# Calculated elastic constant C12 and elastic constant C44 of crystals of two elements

The following table gathers calculated elastic constant C12 and elastic constant C44 for 6 crystals of two elements. The calculations were performed in Quantum ESPRESSO at the PBEsol level. The mean atomic mass depends only on the formula and is therefore not a calculated quantity.

| crystal | structure | C12 (GPa) | C44 (GPa) | mean atomic mass (u) |
|---|---|---|---|---|
| HfIr3 | Cu3Au type | 235 | 227.82 | 188.8 |
| Sc4C3 | R-3m | 106 | 54.12 | 30.8 |
| Ti2Pt | antifluorite | 125 | 25.29 | 96.9 |
| TaO | Pm-3m | 116 | 144.24 | 98.5 |
| ZnTe | P6_422 | 34 | 31.32 | 96.5 |
| ZrAg | P4/nmm | 102 | 78.22 | 99.5 |

In most cases, the crystal with the higher elastic constant C44 of a given pair is also the one with the higher mean atomic mass. The tendency does not hold for Sc4C3 and Ti2Pt. Although the elastic constant C44 of Sc4C3 is higher (54.12 GPa as against 25.29 GPa), its mean atomic mass of 30.8 u is lower than the 96.9 u of Ti2Pt. The elastic constant C44 is highest for HfIr3, with 227.82 GPa, and lowest for Ti2Pt, with 25.29 GPa.